This table covers 7 crystals of four elements. Its columns show the static permittivity, refractive index, transverse speed of sound and minimum optical phonon frequency. Each value is the result of a calculation with PBEsol, done in VASP.

```
crystal	structure	static relative permittivity	long-wavelength refractive index	transverse speed of sound (km/s)	min. optical phonon at Γ (cm⁻¹)
Sc2Al2GaN5	R-3m	38.8	2.93	5.8	108.3
Sr2MgSO6	Fm-3m	14.3	1.95	4.5	137.9
MgZnAl4Se8	F-43m	12.3	2.76	2.6	82.4
Be3Cd3SeS5	P3m1	9.3	2.47	2.5	29.4
LuYSi2O7	C2	9.0	1.82	3.5	102.1
MgZn2SeS2	Imm2	8.6	2.38	2.6	72.9
Si2GeSnO8	P1	5.2	1.65	2.5	71.9
```

At the top for minimum optical phonon frequency stands Sr2MgSO6, with 137.9 cm⁻¹. At the bottom stands Be3Cd3SeS5, with 29.4 cm⁻¹. As a rule, the transverse speed of sound goes up with the minimum optical phonon frequency. It is a tendency, not a law. Sr2MgSO6 and Sc2Al2GaN5 go against the trend. The minimum optical phonon frequency is 137.9 cm⁻¹ for Sr2MgSO6 and 108.3 cm⁻¹ for Sc2Al2GaN5. But the transverse speed of sound is 4.5 km/s for Sr2MgSO6 and 5.8 km/s for Sc2Al2GaN5, so it is lower for Sr2MgSO6. One caution applies. Some of these crystals exist only on paper, and calculations like these do not reveal which ones can be made.